# Sheets that contain selenium compared by ionisation energy, mean nearest-neighbour distance, electron affinity and band gap

The table below lists the ionisation energy, mean nearest-neighbour distance, electron affinity and band gap of 9 sheets that contain selenium. All values were calculated with LAK in VASP 6.6.1.

```
crystal        ionisation energy (eV)  mean nearest-neighbour distance (Å)  electron affinity (eV)  band gap (eV)
WTeSe                            4.88                               2.6194                    3.59           1.29
SbAsTe2Se                        5.05                               2.9338                    4.17           0.87
AlSe                             5.33                               2.4598                    3.29           2.04
GeBiSbTe2Se2                     5.72                               2.9476                    4.71           1.00
Pt2SnTe2Se2S2                    5.85                               2.5309                    4.26           1.59
Hf2TiSe3S3                       6.16                               2.5311                    5.23           0.93
Bi2Se3                           6.32                               2.9438                    4.94           1.39
Pt2SnSe4S2                       6.36                               2.4892                    4.31           2.05
Zr2SeS3                          6.64                               2.6037                    5.17           1.47
```

GeBiSbTe2Se2 has the largest mean nearest-neighbour distance in the table (2.9476 Å), and AlSe the smallest (2.4598 Å). Crystals with a larger band gap mostly have a smaller mean nearest-neighbour distance, though this is a tendency and not a strict rule. Bi2Se3 and Hf2TiSe3S3 go against this trend. Bi2Se3 has the larger band gap of the two (1.39 eV against 0.93 eV), yet its mean nearest-neighbour distance (2.9438 Å) is larger than that of Hf2TiSe3S3 (2.5311 Å).